This table records the calculated mean nearest-neighbour distance, elastic constant C12 and elastic constant C44 for 11 crystals of space group P-3m1. All calculations were done with MACE-MPA-0 in MACE.

```
crystal      mean nearest-neighbour distance (Å)  C12 (GPa)  C44 (GPa)
Ga4In2Au3                                   2.70         52       11.3
Cu3AuSn4                                    2.65         68       28.9
Cd6SeS5                                     2.77         48       30.7
NiAu2PdSn4                                  2.70         76       34.2
CoIr2Si6                                    2.38        147       34.7
CeLu2H9                                     2.15         61       45.3
Ca2ZnO3                                     2.31        103       51.2
Al6Ni3Ag                                    2.49         83       64.4
YIn2N3                                      2.39         98       67.6
Sr2Li2Mg2O5                                 2.24         79       75.1
Nb4CS2N                                     2.29         97      101.7
```

A higher elastic constant C44 tended to go with a smaller mean nearest-neighbour distance in this set. YIn2N3 did not follow this tendency. Its elastic constant C44 was higher than that of CeLu2H9 (67.6 GPa against 45.3 GPa), yet its mean nearest-neighbour distance was larger, at 2.39 Å against 2.15 Å.